The defect formation energy and maximum shift of a host atom of point defects in crystals that contain gallium

Using MACE 0.3.16, the defect formation energy and maximum shift of a host atom of 10 point defects in crystals that contain gallium were calculated with MACE-MPA-0+D3(BJ). The results are set out in the table below.

| crystal | crystal structure | defect | defect formation energy (eV) | max. shift of a host atom (Å) |
|---|---|---|---|---|
| GaSe | R3m | H interstitial, cell of 29 atoms | 0.655 | 0.578 |
| Ga6AsP5 | P3m1 | P vacancy (site 2 of 5), cell of 35 atoms | 2.691 | 0.864 |
| Al2GaN3 | Cm | N vacancy (site 5 of 6), cell of 35 atoms | 3.841 | 0.167 |
| GaIn3Te2Se2 | P3m1 | In vacancy (site 3 of 3), cell of 31 atoms | 1.969 | 1.307 |
| Ga3InSe4 | P2_1/m | Ga vacancy (site 2 of 3), cell of 31 atoms | 2.610 | 0.854 |
| Ga2CS | R3m | Ga interstitial, cell of 29 atoms | 1.841 | 0.248 |
| Al3Ga3SbAs5 | P3m1 | Al interstitial, cell of 37 atoms | 1.681 | 0.126 |
| Ga2InP3 | P6_3mc | P vacancy (next to 1 Ga and 3 In), cell of 35 atoms | 1.301 | 0.477 |
| Ga3Te2Se | – | Ga-on-Te antisite (site 1 of 4), sheet, cell of 36 atoms | 1.758 | 0.225 |
| AlGaInN3 | Imm2 | N vacancy (next to 2 Ga and 2 In), cell of 29 atoms | 1.898 | 0.248 |

Knowing the defect formation energy of a crystal in this table tells us little about its maximum shift of a host atom. These are neutral defects, and the energies quoted assume that atoms are exchanged with the pure elements.